### Band gaps of crystals that contain caesium

For 15 crystals that contain caesium we calculated the band gaps with LDA (VWN), using FLEUR, and the results are collected in the following table. The calculations start from structures that had already been relaxed with PBEsol. The mean atomic mass in the table is not a result of the calculations. It follows directly from the formula.

| crystal | structure | mean atomic mass (u) | band gap (eV) |
|---|---|---|---|
| CsH | rock salt | 67.0 | 1.9 |
| CsRb3 | Fm-3m | 97.3 | 0.0 |
| CsCd4P3 | R-3m | 84.4 | 0.0 |
| CsSrF3 | cubic perovskite | 55.5 | 6.1 |
| CsK2La3S6 | C2/m | 68.3 | 2.4 |
| CsSnF3 | cubic perovskite | 61.7 | 1.4 |
| Cs2SnCl6 | Fm-3m | 66.4 | 2.4 |
| Cs3Bi | Fm-3m | 151.9 | 0.3 |
| CsLiSe | P4/nmm | 72.9 | 2.3 |
| Cs2GaTlCl6 | Fm-3m | 75.3 | 2.0 |
| CsNaSe | P4/nmm | 78.3 | 1.2 |
| CsK2Sb | Heusler | 83.2 | 0.9 |
| Cs2KTeH | P4/mmm | 86.7 | 1.4 |
| CsGeI2Br | Pmmm | 107.8 | 1.3 |
| CsCaF3 | cubic perovskite | 46.0 | 6.9 |

- Taking only the 3 crystals that contain fluorine, we get a mean band gap of 4.8 eV. The other crystals give 1.3 eV.
- The mean atomic mass and the band gap mostly move in opposite directions here.
- The tendency does not hold everywhere. Compare CsLiSe and CsSnF3: the mean atomic mass is 72.9 u for CsLiSe and 61.7 u for CsSnF3, while the band gap is 2.3 eV for CsLiSe and 1.4 eV for CsSnF3, so the band gap of CsLiSe is larger.